The change in volume per atom, density of states near the Fermi level and distance to the site's neighbours shown here for 8 point defects in crystals that contain platinum were not measured but calculated, with PBEsol as implemented in VASP.

```
crystal	crystal structure	defect	change in volume (%)	DOS within 0.4 eV of the Fermi level (states/eV per atom)	mean distance to neighbours (Å)
Ni2Pt	P-3m1	12.5% Ag, −3% biaxial strain in the (0001) plane	2.61	1.3	2.5990
Co5PdPt4	P4/mmm	25% Au	1.44	1.2	2.6878
Ag2Pt3	C2/m	25% Cd	1.35	0.7	2.8269
LaInPt	P-62m	16.7% Pb	0.69	0.6	3.2329
TiAl3CuPt	Amm2	25% Zn	0.74	0.5	2.7496
Hf2PtIrSi2	Pmc2_1	Ag-doped, cell of 24 atoms	0.58	0.4	2.5281
Co2NiPtSi4	Pm	25% Al	1.82	0.4	2.4893
LuPtBi	half-Heusler	12.5% Ni	-1.37	0.1	2.7852
```

In most cases, a larger change in volume per atom was accompanied by a higher density of states near the Fermi level. A comparison of Co2NiPtSi4 with 25% Al and LaInPt with 16.7% Pb gave a contrary result: Co2NiPtSi4 with 25% Al had a larger change in volume per atom (1.82 %, against 0.69 % for LaInPt with 16.7% Pb), but its density of states near the Fermi level was lower (0.4 states/eV per atom, against 0.6 states/eV per atom).